Crystals that contain sulfur compared by band gaps

We calculated the band gaps of 6 crystals that contain sulfur with MS2, running the calculations in GPAW. The table gathers the results. Before these calculations, the crystal structures had been relaxed with a different method, r2SCAN+D3(BJ). Unlike the other values, the mean atomic mass is simply worked out from the formula of each crystal.

| crystal | band gap (eV) | mean atomic mass (u) |
|---|---|---|
| HfS2 (CdI2 type) | 1.2 | 80.9 |
| AsS (P-3m1) | 0.2 | 53.5 |
| WMoSe3S (P2_1/m) | 1.0 | 91.5 |
| BiS (P-3m1) | 0.0 | 120.5 |
| Nb2W2Se3S5 (Pm) | 0.0 | 79.2 |
| TiS2 (CdI2 type) | 0.2 | 37.3 |

Knowing the band gap of a crystal in this table tells you little about its mean atomic mass.